**Results for crystals that contain zinc: minimum direct gap and effective electron mass**

For 15 crystals that contain zinc, the minimum direct gap and effective electron mass were calculated in VASP 6.6.1 at the TPSS level and are listed in the table. Before these calculations, all structures had been relaxed with PBEsol. Unlike the other columns, the mean atomic mass needs no calculation and follows from the formula.

| crystal | minimum direct gap (eV) | mean atomic mass (u) | electron mass (mₑ) |
|---|---|---|---|
| Cs4ZnCl6 (Im-3m) | 4.5 | 73.61 | 0.52 |
| ZnPbSeS (P3m1) | 1.6 | 95.90 | 0.38 |
| Zn2SiO4 (I-42d) | 3.0 | 31.83 | 0.33 |
| Mg2Zn2SiGeO8 (Cm) | 2.3 | 29.15 | 0.33 |
| MgZnSi2N4 (Pc) | 4.0 | 25.24 | 0.33 |
| Mg6Zn2Te7Se (Imm2) | 0.8 | 78.05 | 0.29 |
| MgZn2In2O6 (R3m) | 1.0 | 43.70 | 0.20 |
| Zn3CdS4 (P3m1) | 1.8 | 54.60 | 0.18 |
| MgZn2CdO4 (P3m1) | 0.5 | 41.43 | 0.16 |
| MgZn2Se3 (I-4m2) | 1.9 | 65.33 | 0.14 |
| Zn4Te3Se (R3m) | 0.9 | 90.41 | 0.12 |
| Zn10TeSe8S (Cm) | 1.2 | 72.26 | 0.12 |
| ZnCdTe2 (P3m1) | 1.0 | 108.25 | 0.10 |
| ZnCdSe2 (P3m1) | 1.0 | 83.93 | 0.09 |
| Zn3CdO4 (P-43m) | 0.3 | 46.57 | 0.07 |

Across the table the effective electron mass ranges from 0.07 mₑ for Zn3CdO4 to 0.52 mₑ for Cs4ZnCl6. There is a general tendency for the minimum direct gap to be larger in crystals where the effective electron mass is larger. An exception appears with Mg6Zn2Te7Se, whose effective electron mass of 0.29 mₑ exceeds that of Zn10TeSe8S (0.12 mₑ). Its minimum direct gap, 0.8 eV, is nevertheless smaller than that of Zn10TeSe8S, 1.2 eV. MgZn2CdO4 and ZnCdTe2 also go against the trend: MgZn2CdO4 has the larger effective electron mass (0.16 mₑ against 0.10 mₑ), yet its minimum direct gap is smaller than that of ZnCdTe2 (0.5 eV against 1.0 eV). Among the 5 crystals that contain cadmium, the effective electron mass averages 0.12 mₑ. The other crystals average 0.28 mₑ.